**Effective hole mass and band gap in crystals of space group R3c**

Calculations with PBE in CP2K 2026.2 gave the effective hole mass and band gap of 8 crystals of space group R3c. The table shows the results. The crystal structures had been relaxed with PBEsol before these calculations. Unlike the other columns, the mean atomic mass is not computed. It is fixed by the formula.

| crystal | hole mass (mₑ) | mean atomic mass (u) | band gap (eV) |
|---|---|---|---|
| CaGeSe3 | 0.5 | 70 | 1.0 |
| CdSnO3 | 2.2 | 56 | 0.8 |
| ZrCdO3 | 2.3 | 50 | 2.7 |
| AlInS3 | 0.7 | 48 | 1.6 |
| AlInO3 | 2.8 | 38 | 2.5 |
| ScGaO3 | 2.0 | 33 | 3.9 |
| LiNbO3 | 1.9 | 30 | 3.5 |
| ScAlO3 | 1.1 | 24 | 4.8 |

In this table, the band gap of ScAlO3 is the largest, at 4.8 eV. That of CdSnO3 is the smallest, at 0.8 eV. The mean atomic mass and the band gap tend to move in opposite directions. A higher mean atomic mass usually goes with a smaller band gap. An exception is CaGeSe3. Its mean atomic mass of 70 u is higher than the 56 u of CdSnO3. Its band gap of 1.0 eV is larger than the 0.8 eV of CdSnO3.